# Sheets that contain selenium: ionisation energy, minimum direct gap and energy above the bulk

The table covers 7 sheets that contain selenium. Each row gives ionisation energy, minimum direct gap and energy above the bulk as calculated with PBEsol+D3, using SIESTA 5.4.2.

\begin{tabular}{lrrrr}
\hline
crystal & form & ionisation energy (eV) & minimum direct gap (eV) & energy above the bulk (J/m²) \\
\hline
Sb2Se3 & single layer & 5.2 & 0.9 & 0.7 \\
ZnBi2Se4 & 2 layers & 5.3 & 0.5 & 0.5 \\
SnSe2 & 2 layers & 6.0 & 0.9 & 0.4 \\
In3Se2S & single layer & 6.1 & 1.9 & 0.4 \\
InSe & 3 layers & 5.5 & 0.9 & 0.4 \\
In4Se3S & 2 layers & 5.7 & 1.3 & 0.4 \\
Al2SeS & 2 layers & 5.7 & 2.4 & 0.3 \\
\hline
\end{tabular}

The energy above the bulk and the minimum direct gap mostly run against each other. A higher energy above the bulk usually comes with a smaller minimum direct gap. Sb2Se3 and ZnBi2Se4 go against this: Sb2Se3 has the higher energy above the bulk (0.7 J/m² against 0.5 J/m²), yet its minimum direct gap is larger, 0.9 eV against 0.5 eV. Averaged over the crystals that contain sulfur, 3 in all, the minimum direct gap is 1.9 eV. For the rest it is 0.8 eV.